## Crystals of space group R3m: densities

We calculated densities for 17 crystals of space group R3m with r2SCAN+D3(BJ), using VASP. The table gives the results. The mean atomic mass is not a calculated result but follows from the formula.

```
crystal     density (g/cm³)  mean atomic mass (u)
GaInTeSe2              6.15                  94.0
HfMoS4                 5.66                  67.1
SnPbAs2                5.87                 118.9
NbTe2                  7.19                 116.0
InS                    4.62                  73.4
AlIn4As3N2             5.72                  73.9
SnSe2                  6.14                  92.2
Al3In2As5              4.62                  68.5
Hg6PbTe7               7.49                 164.6
TiMoS4                 4.11                  45.3
GaSbTeSe2              6.01                  95.4
ReTeS                  9.28                 115.3
In3SbTe6               6.48                 123.2
Bi2Te2Se               7.63                 150.4
ZrMoS4                 4.39                  52.6
TaNb3Se8               6.84                  91.0
AlIn3N4                6.26                  53.4
```

- Of the crystals listed, ReTeS has the highest density (9.28 g/cm³) and TiMoS4 the lowest density (4.11 g/cm³).
- In most cases, the mean atomic mass increases as the density does.
- TaNb3Se8 departs from this. Its density is higher than that of SnPbAs2 (6.84 g/cm³ against 5.87 g/cm³), yet its mean atomic mass is lower (91.0 u against 118.9 u).
- The lower density of SnPbAs2 despite its heavier atoms follows from its volume per atom, 33.64 Å³ compared with 22.07 Å³ for TaNb3Se8.